The table below lists the formation energy and bulk modulus of 8 crystals of space group Pm. I calculated all values with PET-MAD-S 1.6 in UPET 0.3.1.

```
crystal       formation energy (eV/atom)  bulk modulus (GPa)
ZnCd3TeSe2S                       -0.739                49.1
Zn3Cd3Te4Se2                      -0.636                44.3
Zn3BeCd4Te8                       -0.542                42.5
AlGaIn8As10                       -0.393                57.2
NbW2MoSi6Ge2                      -0.275               177.9
InCu3Ag2Sn2                        0.101                80.1
Si2Ge4SnPb                         0.147                57.5
SiC3N4                             0.204               264.8
```

The formation energy and the bulk modulus largely move in step: the higher the one, the higher the other, as a rule. The tendency does not hold for Zn3BeCd4Te8 compared with ZnCd3TeSe2S. Although the formation energy of Zn3BeCd4Te8 is higher (-0.542 eV/atom against -0.739 eV/atom), its bulk modulus, 42.5 GPa, is lower than the 49.1 GPa of ZnCd3TeSe2S. A further case is Si2Ge4SnPb compared with NbW2MoSi6Ge2. Here Si2Ge4SnPb has the higher formation energy (0.147 eV/atom, against -0.275 eV/atom for NbW2MoSi6Ge2), and still its bulk modulus of 57.5 GPa is lower than the 177.9 GPa I obtained for NbW2MoSi6Ge2. Averaging the bulk modulus gives 166.7 GPa for the 3 crystals that contain silicon and 54.6 GPa for all the others.